Density, lattice parameter a, Drude plasma energy and product of resistivity and mean free path of crystals with the fcc structure

The table below lists the density, lattice parameter a, Drude plasma energy and product of resistivity and mean free path of 11 crystals with the fcc structure, all calculated with WC in SIESTA 5.4.2.

```
crystal  density (g/cm³)  a (Å)  Drude plasma energy (eV)  resistivity × mean free path (×10⁻¹⁶ Ω m²)
Y                   4.81   4.97                       4.5                                      10.222
Ti                  4.75   4.06                       6.0                                       5.253
Pd                 12.12   3.88                       7.3                                       4.153
Ca                  1.68   5.41                       4.4                                      11.142
Hf                 13.76   4.42                       6.7                                       5.804
La                  6.72   5.16                       5.9                                       7.439
Al                  2.78   4.01                      12.4                                       5.032
Li                  0.58   4.31                       6.7                                       9.318
Zr                  6.76   4.48                       6.9                                       5.700
Pt                 21.42   3.93                       8.7                                       3.497
Ag                 10.62   4.07                       9.3                                       8.390
```

The Drude plasma energy and the lattice parameter a tend to move in opposite directions: where the Drude plasma energy is higher, the lattice parameter a is usually smaller. One exception is Zr compared with Ti. Its Drude plasma energy of 6.9 eV exceeds the 6.0 eV of Ti, while its lattice parameter a of 4.48 Å is larger than the 4.06 Å of Ti.